**Films with (11-20) faces: surface energy and mean nearest-neighbour distance**

Listed below are 6 films with (11-20) faces together with their surface energy and mean nearest-neighbour distance. These values were obtained from calculations with EAM performed in LAMMPS 22 Jul 2025.

| crystal | crystal structure | film | surface energy (J/m²) | mean nearest-neighbour distance (Å) |
|---|---|---|---|---|
| Ru(11-20) | hcp | 5.4 Å | 3.2 | 2.65 |
| Al(11-20) | hcp | 9.9 Å | 0.8 | 2.71 |
| AlNi(11-20) | R-3m | 8.1 Å | 1.7 | 2.47 |
| WMo6(11-20) | R-3 | 11.7 Å | 2.4 | 2.69 |
| FeNi(11-20) | R-3m | 3.7 Å | 1.9 | 2.43 |
| Re(11-20) | hcp | 11.0 Å | 2.9 | 2.70 |

For these crystals, the surface energy was not a useful guide to the mean nearest-neighbour distance, as the two showed no clear relation. The surface energy ranged from 0.8 J/m² for Al(11-20) to 3.2 J/m² for Ru(11-20).